### Lattice parameter a and density of states near the Fermi level of crystals with the rock-salt structure: calculated values

Scope: 7 crystals with the rock-salt structure. Quantities: lattice parameter a and density of states near the Fermi level. Method: MS-B86bl, run in VASP. No calculation is needed for the mean atomic mass, which follows from the formula.

```
crystal  a (Å)  mean atomic mass (u)  DOS within 0.2 eV of the Fermi level (states/eV per atom)
GaTe      5.84                 98.66                                                       0.38
GaS       5.25                 50.89                                                       0.42
CdTe      6.07                120.00                                                       0.46
InAs      5.70                 94.87                                                       0.57
GaSe      5.52                 74.35                                                       0.42
TiN       4.25                 30.94                                                       0.41
TaC       4.46                 96.48                                                       0.30
```

Sorting by mean atomic mass shows a tendency: a higher mean atomic mass is usually paired with a larger lattice parameter a. Compare TaC and GaSe. The mean atomic mass is 96.48 u for TaC and 74.35 u for GaSe, and the lattice parameter a is 4.46 Å for TaC and 5.52 Å for GaSe. The crystal with the higher mean atomic mass thus has the smaller lattice parameter a, against the tendency. The mean atomic mass of InAs, 94.87 u, is close to that of TaC, 96.48 u. Their lattice parameters a differ clearly: 5.70 Å against 4.46 Å. The series GaS 5.25 Å, GaSe 5.52 Å, GaTe 5.84 Å replaces one element by the next one down its group. The lattice parameter a increases at every step.